### Calculated mean nearest-neighbour distance, surface energy and work function of films that contain sodium

For 13 films that contain sodium, we calculated the mean nearest-neighbour distance, surface energy and work function with PBE, using VASP, and collect the results in the following table.

| crystal | crystal structure | film | mean nearest-neighbour distance (Å) | surface energy (J/m²) | work function (eV) |
|---|---|---|---|---|---|
| NaCoO2(11-20) | R-3m | 8.8 Å | 2.00 | 1.543 | 3.3 |
| Na2CuO2(010) | Immm | 6.8 Å | 2.09 | 0.613 | 3.1 |
| NaMo3S3(0001) | P6_3/m | 6.6 Å | 2.51 | 0.962 | 4.1 |
| NaCrSe2(11-20) | R-3m | 5.7 Å | 2.59 | 0.652 | 4.1 |
| NaSn2As2(11-20) | R-3m | 6.1 Å | 2.74 | 0.549 | 4.4 |
| Na2LiSn(10-10) | P6_3/mmc | 13.0 Å | 2.94 | 0.483 | 3.0 |
| Na2AgSn(10-10) | P6_3/mmc | 8.4 Å | 3.00 | 0.527 | 3.2 |
| Na6SiTe(11-20) | P-6m2 | 8.0 Å | 3.02 | 0.280 | 2.9 |
| Na2MgPb(10-10) | P6_3/mmc | 17.8 Å | 3.12 | 0.586 | 3.3 |
| Na3Sb(110) | Fm-3m | 8.0 Å | 3.13 | 0.396 | 3.6 |
| NaHg(001) | Cmcm | 8.0 Å | 3.14 | 0.260 | 3.0 |
| NaIn(110) | CsCl type | 16.1 Å | 3.26 | 0.155 | 2.8 |
| NaBi(110) | P4/mmm | 9.7 Å | 3.28 | 0.273 | 3.1 |

The work function ranges from 2.8 eV for NaIn(110) to 4.4 eV for NaSn2As2(11-20). In most cases, a larger work function goes together with a higher surface energy. A comparison of NaSn2As2(11-20) with NaCoO2(11-20) runs against this tendency: NaSn2As2(11-20) has a larger work function (4.4 eV against 3.3 eV), and yet its surface energy, 0.549 J/m², is lower than the 1.543 J/m² of NaCoO2(11-20).